# Computed band gap and transverse speed of sound of crystals of space group Fm-3m

The table lists band gap and transverse speed of sound for 14 crystals of space group Fm-3m. We compute every value with PBEsol, running VASP 6.6.1.

<table>
<tr><th>crystal</th><th>band gap (eV)</th><th>transverse speed of sound (km/s)</th></tr>
<tr><td>ZnWPb2O6</td><td>2.6</td><td>2.25</td></tr>
<tr><td>Mg2FeH6</td><td>1.8</td><td>4.75</td></tr>
<tr><td>Ca2FeH6</td><td>1.3</td><td>4.08</td></tr>
<tr><td>Cs2PbCl6</td><td>1.3</td><td>1.21</td></tr>
<tr><td>Sr2FeH6</td><td>1.2</td><td>2.97</td></tr>
<tr><td>NbVAg2O6</td><td>0.4</td><td>3.34</td></tr>
<tr><td>Mg2Sc6N</td><td>0.0</td><td>3.75</td></tr>
<tr><td>Ba6AsPN2</td><td>0.0</td><td>2.29</td></tr>
<tr><td>Ca3Al</td><td>0.0</td><td>2.80</td></tr>
<tr><td>Ba6GeSnO2</td><td>0.0</td><td>2.20</td></tr>
<tr><td>CrW3</td><td>0.0</td><td>2.90</td></tr>
<tr><td>NbW3</td><td>0.0</td><td>2.80</td></tr>
<tr><td>Cr3W</td><td>0.0</td><td>3.37</td></tr>
<tr><td>Cu6AuPd</td><td>0.0</td><td>2.40</td></tr>
</table>

Band gap goes up and down with no clear relation to transverse speed of sound in these crystals.